# Results for point defects in crystals that contain selenium: gap between filled and empty levels and maximum shift of a host atom

The gap between filled and empty levels and maximum shift of a host atom of 6 point defects in crystals that contain selenium follow, all computed in GPAW with PBE+D3(BJ).

```
crystal	crystal structure	defect	gap between filled and empty levels (eV)	max. shift of a host atom (Å)
GeSn2Se6	C2/m	F interstitial, cell of 28 atoms	0.00	1.65
Ga4Se3S	P3m1	Ga-on-S antisite, cell of 32 atoms	0.00	0.12
Ga4Te3Se	P3m1	Li interstitial, +2.25% biaxial strain in the (0001) plane, cell of 33 atoms	0.00	0.10
W2Se3S	P-3m1	Se vacancy (site 1 of 3), cell of 35 atoms	0.74	0.09
Sn2SeS3	P3m1	Se-on-Sn antisite (next to 3 S and 3 Se), −1% biaxial strain in the (0001) plane, cell of 24 atoms	0.89	0.04
W3MoTe2Se6	Pm	Se-on-Te antisite (next to 3 W), cell of 24 atoms	0.79	0.04
```

Across the table, gaps between filled and empty levels and maximum shifts of a host atom mostly move in opposite directions.